Using GPAW 26.7.0 at the PBEsol level, we computed the mean nearest-neighbour distance and minimum direct gap of 9 films with (010) faces. The table collects these results.

```
crystal	crystal structure	film	mean nearest-neighbour distance (Å)	minimum direct gap (eV)
ZrHfS4(010)	P2_1/c	9.4 Å	2.467	0.74
AgBi2S3Br(010)	P2_1/m	10.0 Å	2.575	1.18
BaCSNCl(010)	P2_1/m	6.9 Å	1.962	3.85
AlInP2(010)	Cm	10.0 Å	2.394	1.79
GaCuTeSe(010)	Cc	12.3 Å	2.424	0.90
Ga3SbAs2(010)	Cc	10.7 Å	2.469	0.82
CaHgF4(010)	Cmmm	11.1 Å	2.223	1.96
ZnBeTeS(010)	Cm	5.8 Å	2.217	1.73
Pb2TeS(010)	–	8 Å, S at the surface	2.937	0.60
```

No crystal in the table exceeds BaCSNCl(010) in minimum direct gap (3.85 eV), and none falls below Pb2TeS(010) (0.60 eV). Compare the minimum direct gap with the mean nearest-neighbour distance: where the first is larger, the second is usually smaller. AgBi2S3Br(010) and ZrHfS4(010) go against this. The minimum direct gap is larger for AgBi2S3Br(010) (1.18 eV) than for ZrHfS4(010) (0.74 eV), whereas the mean nearest-neighbour distance of AgBi2S3Br(010), 2.575 Å, is larger than that of ZrHfS4(010), 2.467 Å.